For 7 crystals of space group C2/m that contain sulfur, we calculated the band gaps with LDA (VWN) in FLEUR, and the results are listed in the table. The crystal structures were relaxed beforehand with a different method, r2SCAN+D3(BJ). The mean atomic mass follows from the formula of each crystal and was not calculated.

```
crystal      band gap (eV)  mean atomic mass (u)
ZrHf2Se2S4            0.61                    82
HfSnSeS3              0.00                    79
PtSnS4                0.67                    74
Cd3Bi2S2Cl8           2.59                    74
ReMoS4                0.00                    68
Mo2SeS3               0.73                    61
ZrSnS4                0.00                    56
```

The band gap and the mean atomic mass of these crystals do not follow each other in any clear way. It is worth remembering that these calculations do not settle whether the crystals can be made. Several of them may exist only on paper.